Crystals that contain cobalt and their calculated net spin moment per atom and formation energy

The table lists the net spin moment per atom and formation energy of 6 crystals that contain cobalt. All values were calculated with MS-B86bl in VASP.

```json
[
  {"crystal": "Co3Pt (Cu3Au type)", "net moment per atom (μB)": 1.54, "formation energy (eV/atom)": -0.137},
  {"crystal": "MnCo (CsCl type)", "net moment per atom (μB)": 2.04, "formation energy (eV/atom)": -0.163},
  {"crystal": "VCo (CsCl type)", "net moment per atom (μB)": 0.98, "formation energy (eV/atom)": -0.225},
  {"crystal": "AlCoNiIr (Pmmm)", "net moment per atom (μB)": 0.49, "formation energy (eV/atom)": -0.402},
  {"crystal": "ZrCo (CsCl type)", "net moment per atom (μB)": 0.51, "formation energy (eV/atom)": -0.417},
  {"crystal": "CoSi (CsCl type)", "net moment per atom (μB)": 0.46, "formation energy (eV/atom)": -0.444}
]
```

The net spin moment per atom ranges from 0.46 μB for CoSi to 2.04 μB for MnCo. The table shows a tendency. The formation energy mostly grows with the net spin moment per atom. MnCo and Co3Pt form an exception. MnCo has the larger net spin moment per atom of the two, with 2.04 μB against 1.54 μB. Its formation energy, however, is lower, with −0.163 eV/atom against −0.137 eV/atom.